For 11 crystals that contain phosphorus, we calculated effective hole mass, band gap and effective electron mass with WC, using Quantum ESPRESSO 7.5. The results are given in the following table. The geometries were taken from an earlier relaxation with PBEsol. The mean atomic mass listed in the table is not a calculated result. It follows directly from the chemical formula. As is usual for WC, the calculated band gaps are likely smaller than measured ones. It should be kept in mind that these calculations do not establish whether each crystal can actually be made. Some are known only as computed structures.

| crystal | mean atomic mass (u) | hole mass (mₑ) | band gap (eV) | electron mass (mₑ) |
|---|---|---|---|---|
| B6P (R-3m) | 14 | 0.717 | 2.40 | 0.37 |
| B3P2N (P3m1) | 18 | 0.312 | 0.68 | 0.41 |
| B12SbP (R3m) | 20 | 0.653 | 2.55 | 0.34 |
| GaP (zinc blende) | 50 | 0.202 | 1.43 | 0.31 |
| Al3Ga2InAs3P3 (P1) | 54 | 0.196 | 0.99 | 0.10 |
| AlGa2As2P (I-4m2) | 58 | 0.167 | 1.21 | 0.08 |
| Ga2AsP (P-4m2) | 61 | 0.137 | 0.99 | 0.06 |
| GaInP2 (P-4m2) | 62 | 0.155 | 0.86 | 0.08 |
| GaIn2P3 (P3m1) | 65 | 0.131 | 0.47 | 0.06 |
| K4HgAsP (R3m) | 66 | 2.038 | 0.86 | 0.27 |
| InP (zinc blende) | 73 | 0.105 | 0.52 | 0.04 |

There is a general tendency for the mean atomic mass to be lower in crystals whose band gap is larger. Not every pair follows the rule. For AlGa2As2P the band gap is 1.21 eV and for B3P2N it is 0.68 eV, yet the mean atomic mass of AlGa2As2P (58 u) is higher than that of B3P2N (18 u). The 3 crystals that contain boron have a mean band gap of 1.88 eV, the others one of 0.92 eV. The band gap ranges from 0.47 eV for GaIn2P3 to 2.55 eV for B12SbP.